The following table holds calculated values. It gives the band gaps for 11 crystals of space group P4/nmm that contain sulfur. The calculations used WC in FLEUR MaX-R8.1. All structures had already been relaxed with PBEsol. This is a different method from the one used for the values. The formula of each crystal gives its mean atomic mass. No calculation is involved in that value.

```
crystal  mean atomic mass (u)  band gap (eV)
NaLiS                   20.66            3.1
LaCuPS                  66.37            0.0
RbLiS                   41.49            2.9
NaCuS                   39.53            0.3
SrAgSF                  61.64            1.2
LaFePS                  64.45            0.0
HfSiS                   79.55            0.0
CsNaS                   62.65            2.5
CsKS                    68.02            2.4
LaCuSO                  62.63            1.5
KLiS                    26.03            3.2
```

- Take NaLiS 3.1 eV, KLiS 3.2 eV, RbLiS 2.9 eV. These crystals differ in one element only, which moves down its group. The band gap does not change in one direction throughout.
- Crystals with a higher mean atomic mass mostly have a smaller band gap.
- Compare CsNaS with NaCuS. The mean atomic mass is higher for CsNaS (62.65 u against 39.53 u). The band gap is larger for CsNaS (2.5 eV against 0.3 eV). This runs against the tendency.
- Consider the 3 crystals that contain lithium. Their band gap has a mean of 3.1 eV. The other crystals have a mean band gap of 1.0 eV.
- SrAgSF has a mean atomic mass of 61.64 u, close to the 62.65 u of CsNaS. Its band gap of 1.2 eV is clearly apart from the 2.5 eV of CsNaS.

One should expect WC to give band gaps somewhat below the measured values.